The mean nearest-neighbour distance, density and minimum direct gap of 10 crystals that contain phosphorus appear in the table that follows. They come from calculations with RPBE+D3, carried out in VASP 6.6.1. The mean atomic mass listed here is fixed by the formula and is not part of the computed data.

| crystal | structure | mean nearest-neighbour distance (Å) | mean atomic mass (u) | density (g/cm³) | minimum direct gap (eV) |
|---|---|---|---|---|---|
| InP | zinc blende | 2.574 | 73 | 4.61 | 0.61 |
| InBP2 | P-4m2 | 2.181 | 47 | 4.36 | 0.52 |
| GaP | zinc blende | 2.374 | 50 | 4.06 | 1.81 |
| GaBP2 | P-4m2 | 2.116 | 36 | 3.76 | 0.81 |
| AlInP2 | Pmn2_1 | 2.414 | 51 | 3.65 | 1.55 |
| GaAlP2 | R3m | 2.371 | 40 | 3.20 | 1.92 |
| AlBP2 | P-4m2 | 2.120 | 25 | 2.61 | 0.83 |
| AlP | zinc blende | 2.372 | 29 | 2.34 | 3.36 |
| AlP | wurtzite | 2.371 | 29 | 2.34 | 2.50 |
| Al2PCl | Pmn2_1 | 2.262 | 30 | 1.98 | 1.83 |

Of all the crystals listed, InP has the highest density (4.61 g/cm³) and Al2PCl the lowest (1.98 g/cm³). As a general tendency, where the density is higher, the mean atomic mass is higher too. Compare AlBP2 with Al2PCl: AlBP2 has the higher density, 2.61 g/cm³ as against 1.98 g/cm³, and yet its mean atomic mass (25 u) is lower than that of Al2PCl (30 u). The lower density of Al2PCl compared with AlBP2, despite its heavier atoms, comes from its larger volume per atom, 25.3 Å³ against 15.9 Å³. Density is mean atomic mass over volume per atom, so nothing more is needed to explain it. Likewise, InBP2 has a higher density than AlInP2 (4.36 g/cm³ and 3.65 g/cm³ respectively), while its mean atomic mass is lower (47 u and 51 u). Even with its heavier atoms, AlInP2 is less dense than InBP2. This is explained entirely by the volume per atom, 23.2 Å³ for AlInP2 compared with 17.9 Å³ for InBP2, because density equals mean atomic mass over volume per atom. If we group together the 6 crystals that contain aluminium, their densities average 2.69 g/cm³. The other crystals average 4.20 g/cm³.